### On the elastic constant C12 and elastic constant C33 of crystals that contain aluminium

The table below lists the elastic constant C12 and elastic constant C33 of 15 crystals that contain aluminium, as they were calculated with MACE-MPA-0 in MACE 0.3.16.

| crystal | C12 (GPa) | C33 (GPa) |
|---|---|---|
| Al2Ru (P4/mmm) | 47.1 | 299.3 |
| Al4AsP3O16 (I-4) | 2.4 | 59.2 |
| Al3NiCu (P3m1) | 82.7 | 288.3 |
| Zn2AlPN4 (I-4) | 120.6 | 189.3 |
| AlGaS3 (R-3c) | 73.5 | 100.7 |
| AlInBiP (P3m1) | 40.4 | 75.2 |
| ZrVAl6 (P4/mmm) | 73.6 | 173.8 |
| Sc2Al3InN6 (P3m1) | 117.6 | 240.5 |
| ZrZn2Al (P4/mmm) | 82.6 | 195.8 |
| Al2CuRu3 (P4/mmm) | 147.7 | 307.5 |
| AlCuO2 (R3m) | 109.7 | 116.3 |
| Sc5Al2N7 (R-3m) | 127.3 | 471.4 |
| YAlO3 (R3) | 107.0 | 258.2 |
| La2AlGaO6 (R-3) | 132.0 | 332.0 |
| Al3CoNiIr (P3m1) | 136.9 | 365.7 |

The elastic constant C12 and the elastic constant C33 went largely together: a higher elastic constant C12 usually came with a higher elastic constant C33. An exception was found in AlCuO2 and Al2Ru. Although the elastic constant C12 was higher for AlCuO2 (109.7 GPa) than for Al2Ru (47.1 GPa), the elastic constant C33 of AlCuO2 was lower: 116.3 GPa against 299.3 GPa. The mean elastic constant C33 was 107.9 GPa for the 3 crystals that contain phosphorus and 262.5 GPa for the others. Among the crystals of the table, Sc5Al2N7 had the highest elastic constant C33, at 471.4 GPa, and Al4AsP3O16 the lowest, at 59.2 GPa.